## Table of Sommerfeld coefficient and maximum lasting d-shell moment for crystals that contain gallium

For 20 crystals that contain gallium, we calculated the Sommerfeld coefficient and maximum lasting d-shell moment with PBEsol+DMFT in w2dynamics 1.1.5 on the bands of Quantum ESPRESSO 7.5, and the results are collected below. Structures were not relaxed in these runs but taken from a prior relaxation with r2SCAN. The DMFT results are for the paramagnetic state at 600 K. The column for mean atomic mass is derived from the formula alone and is not a calculated result.

```
crystal       structure  Sommerfeld coefficient γ (mJ/(K²·mol of atoms))  max. lasting moment of a d shell (μB)  mean atomic mass (u)
LuGa5Co          P4/mmm                                              0.7                                  0.069                  83.2
Cr4GaIn          P4/nmm                                              5.9                                  0.952                  65.4
GaRu3        Cu3Au type                                              5.3                                  0.279                  93.2
Ga4Co6GeSn3          C2                                              3.0                                  0.289                  75.8
ZnCr4Ga          P4/nmm                                              4.3                                  0.784                  57.2
GaNi4Sn2Sb       I4/mmm                                              2.0                                  0.086                  83.0
Cr4AlGa          P4/nmm                                              3.1                                  0.304                  50.8
Mn2Ga            I4/mmm                                              5.2                                  0.558                  59.9
Al4GaCo5         P4/mmm                                              1.0                                  0.176                  47.2
Ti3GaN2        P6_3/mmc                                              2.1                                  0.118                  40.2
VGa                Cmcm                                              1.9                                  0.277                  60.3
Zr6Ga2Ni          P-62m                                              2.7                                  0.014                  82.8
GaPd5P           P4/mmm                                              0.3                                  0.009                  90.4
Nb6AlGa            Pm-3                                              4.3                                  0.185                  81.8
Ga2CoIr          P4/mmm                                              2.2                                  0.335                  97.6
Ga2Co3Sn2          Immm                                              3.1                                  0.290                  79.1
V3GaCo4          I4/mmm                                             10.2                                  0.675                  57.3
MgCr4Ga          P4/nmm                                              5.5                                  1.200                  50.3
TiGa3N4           Pm-3m                                              1.0                                  0.286                  39.1
GaCo          CsCl type                                              1.9                                  0.204                  64.3
```

Crystals with a larger Sommerfeld coefficient mostly show a larger maximum lasting d-shell moment as well, with some exceptions. One exception is Zr6Ga2Ni against TiGa3N4: Zr6Ga2Ni has the larger Sommerfeld coefficient (2.7 mJ/(K²·mol of atoms) against 1.0 mJ/(K²·mol of atoms)), yet its maximum lasting d-shell moment is smaller, at 0.014 μB compared with 0.286 μB. In this set, GaPd5P has the smallest Sommerfeld coefficient, at 0.3 mJ/(K²·mol of atoms), and V3GaCo4 the largest Sommerfeld coefficient, at 10.2 mJ/(K²·mol of atoms).